The data set covers 9 crystals of the NiAs type that contain bismuth. For each crystal it gives formation energy, mean nearest-neighbour distance, lattice parameter c and density, calculated with PET-MAD-S 1.6 using UPET.

```
crystal  formation energy (eV/atom)  mean nearest-neighbour distance (Å)  c (Å)  density (g/cm³)
LaBi                         -1.145                               3.3603   8.32            7.675
ThBi                         -0.710                               3.2841   7.74           10.345
PtBi                         -0.278                               2.8258   5.53           14.545
LiBi                         -0.211                               2.7810   5.31            7.763
MgBi                         -0.172                               3.0394   6.29            7.006
InBi                          0.040                               3.1519   7.20            8.588
NaBi                          0.046                               3.0155   5.65            6.333
BiAs                          0.114                               3.0166   7.37            8.631
AgBi                          0.144                               2.9049   5.63           10.293
```

The lattice parameter c ranges from 5.31 Å for LiBi to 8.32 Å for LaBi. Crystals with a larger lattice parameter c mostly have a larger mean nearest-neighbour distance as well. BiAs and MgBi run against this tendency. The lattice parameter c of BiAs is larger, at 7.37 Å against 6.29 Å. Yet its mean nearest-neighbour distance is smaller, at 3.0166 Å against 3.0394 Å.